The following table gathers calculated density, formation energy and volume per atom for 10 crystals of space group R3m. The calculations were performed in CP2K at the LDA level. It should be borne in mind that the mean atomic mass follows from the formula rather than from the calculations.

| crystal | density (g/cm³) | formation energy (eV/atom) | mean atomic mass (u) | volume per atom (Å³) |
|---|---|---|---|---|
| K2SI3Br3 | 4.2 | -1.08 | 81.19 | 32.018 |
| Cd5Se2S3 | 5.3 | -0.61 | 81.62 | 25.628 |
| Al2Ga5Sb4As3 | 5.2 | -0.23 | 79.60 | 25.478 |
| SnAs2Te2Se2 | 6.4 | -0.14 | 97.39 | 25.175 |
| SbAsSe3 | 6.1 | -0.17 | 86.72 | 23.569 |
| Ga4SbAs2P | 5.3 | -0.27 | 72.68 | 22.930 |
| CdZnS2 | 4.7 | -0.77 | 60.48 | 21.416 |
| Al5As2P2N | 3.2 | -0.56 | 36.07 | 18.770 |
| ZnSnN2 | 6.7 | -0.15 | 53.03 | 13.092 |
| Sc2AlGaN4 | 5.1 | -1.65 | 30.33 | 9.792 |

Taken as a whole, the table shows the mean atomic mass increasing with the volume per atom, albeit not in every case. Compare K2SI3Br3 with SnAs2Te2Se2. With 32.018 Å³ against 25.175 Å³, K2SI3Br3 has a larger volume per atom, yet its mean atomic mass of 81.19 u is lower than the 97.39 u of SnAs2Te2Se2. Averaged over the 3 crystals that contain nitrogen, the volume per atom is 13.885 Å³, compared with 25.173 Å³ for the others.